For 10 point defects in crystals that contain carbon, the table gives the change in volume per atom and distance to the site's neighbours as calculated with r2SCAN in GPAW 26.7.0.

| crystal | crystal structure | defect | change in volume (%) | mean distance to neighbours (Å) |
|---|---|---|---|---|
| Ca2Y2As2C | P-6m2 | 25% Se | 0.035 | 3.026 |
| V2AlC | P6_3/mmc | 25% Zn | 0.061 | 2.814 |
| Y3InC | Pm-3m | 12.5% N | -0.835 | 2.446 |
| Si2Ge2SnC | P3m1 | 25% Ga | 0.784 | 2.443 |
| TaMoC2 | P-6m2 | 25% Nb | 0.019 | 2.272 |
| TiNbC2 | R-3m | Ta-doped, cell of 28 atoms | 0.674 | 2.204 |
| Ti3GeC2 | P6_3/mmc | 25% B | 2.229 | 2.198 |
| NbSi5C6 | P3m1 | 16.7% B | 1.980 | 2.076 |
| Si7GeC6 | Cm | 14.3% Al | 2.021 | 2.047 |
| C | Ia-3 | B-doped, cell of 32 atoms | 0.846 | 1.631 |

In most cases, a crystal with a larger change in volume per atom has a smaller distance to the site's neighbours. One exception is Ti3GeC2 with 25% B compared with B-doped C: a larger change in volume per atom (2.229 % against 0.846 %), but a larger distance to the site's neighbours (2.198 Å against 1.631 Å). Likewise, Ca2Y2As2C with 25% Se has a larger change in volume per atom than Y3InC with 12.5% N (0.035 % against -0.835 %), yet its distance to the site's neighbours is larger, at 3.026 Å against 2.446 Å. Mean change in volume per atom: 1.678 % for the 3 crystals that contain germanium, 0.397 % for the others.